### Table of maximum atomic spin moment, density of states near the Fermi level and band gap for a set of films with (11-20) faces

Calculations with r2SCAN in the unnamed plane-wave code have now been completed for 7 films with (11-20) faces, and the table presents the resulting maximum atomic spin moment, density of states near the Fermi level and band gap.

\begin{tabular}{lrrrrr}
\hline
crystal & crystal structure & film & max. spin moment of an atom (μB) & DOS within 0.2 eV of the Fermi level (states/eV per atom) & band gap (eV) \\
\hline
La2CoCuO6(11-20) & R-3 & 5.5 Å & 2.043 & 0.2 & 0.00 \\
Zr2Ti3V10C10(11-20) & – & 7 Å, Zr at the surface & 0.737 & 0.4 & 0.00 \\
NbVC2(11-20) & P-6m2 & 5.9 Å & 0.716 & 0.5 & 0.00 \\
Ti3V10Cr2C10(11-20) & – & 7 Å, Cr at the surface & 2.162 & 0.5 & 0.00 \\
Ti3V10Mo2C10(11-20) & – & 7 Å, Mo at the surface & 0.813 & 0.5 & 0.00 \\
Ti3Al3Cu3Ir(11-20) & – & 8 Å, Ti at the surface & 1.173 & 0.6 & 0.00 \\
Ni4PdPt2(11-20) & R3m & 6.6 Å & 1.246 & 0.7 & 0.00 \\
\hline
\end{tabular}

At the upper end of the range, Ti3V10Cr2C10(11-20) reaches a maximum atomic spin moment of 2.162 μB. At the lower end stands NbVC2(11-20), with 0.716 μB. A comparison of density of states near the Fermi level and maximum atomic spin moment across the table reveals no clear trend.